The following table contains calculated density, elastic constant C13 and elastic constant C33 for 8 crystals that contain tin. The calculations were done with PET-OMAD-S in UPET 0.3.1.

| crystal | structure | density (g/cm³) | C13 (GPa) | C33 (GPa) |
|---|---|---|---|---|
| Pt6Si2Sn | P-62m | 16.08 | 183 | 209.6 |
| HfAgSn | P-62m | 11.15 | 104 | 138.1 |
| Sn2CS | P6_3/mmc | 6.61 | 54 | 209.8 |
| CdSnPbSe3 | P3m1 | 7.30 | 43 | 80.0 |
| CaLi2HfSn4 | P4/mmm | 6.76 | 36 | 121.3 |
| SiGe4Sn8Pb3 | P3m1 | 6.19 | 26 | 80.4 |
| Si2GeSn2C3 | R3m | 5.38 | 24 | 136.8 |
| KSnP | P6_3/mmc | 3.42 | 7 | 27.5 |

The elastic constant C13 and the density mostly rise together in this table: a higher elastic constant C13 usually goes with a higher density. This does not hold for Sn2CS and CdSnPbSe3. Although the elastic constant C13 of Sn2CS is higher (54 GPa compared with 43 GPa), its density of 6.61 g/cm³ is lower than the 7.30 g/cm³ of CdSnPbSe3. Pt6Si2Sn has the highest density in the table, at 16.08 g/cm³, while the lowest density, 3.42 g/cm³, belongs to KSnP.